Calculated effective electron mass, band gap and effective hole mass of crystals of two elements

Listed here are 10 crystals of two elements with their effective electron mass, band gap and effective hole mass. I obtained every value from HSE06 calculations run in VASP. Structural relaxation was done separately, with r2SCAN+rVV10, before these runs.

| crystal | electron mass (mₑ) | band gap (eV) | hole mass (mₑ) |
|---|---|---|---|
| PbS2 (P6_3mc) | 0.31 | 0.736 | 1.082 |
| TiS2 (P6_3mc) | 0.70 | 0.730 | 0.254 |
| CO2 (Cmce) | 0.71 | 8.443 | 2.557 |
| PtS2 (P6_3mc) | 0.33 | 1.546 | 1.348 |
| ZnS (Cmcm) | 0.49 | 1.247 | 0.405 |
| ZrS2 (P6_3mc) | 0.73 | 1.783 | 0.810 |
| CS2 (Pa-3) | 1.94 | 4.080 | 1.548 |
| Se2C (Pa-3) | 1.63 | 3.191 | 1.128 |
| BP (P6_3/mmc) | 0.42 | 1.192 | 0.372 |
| PbS (Cmcm) | 0.24 | 1.618 | 0.215 |

Where the effective hole mass is larger, the band gap tends to be larger too. PbS2 goes against this. Its effective hole mass is larger than that of PbS (1.082 mₑ against 0.215 mₑ), yet its band gap is smaller (0.736 eV against 1.618 eV). At the top end of effective hole mass is CO2 with 2.557 mₑ. At the bottom end is PbS with 0.215 mₑ.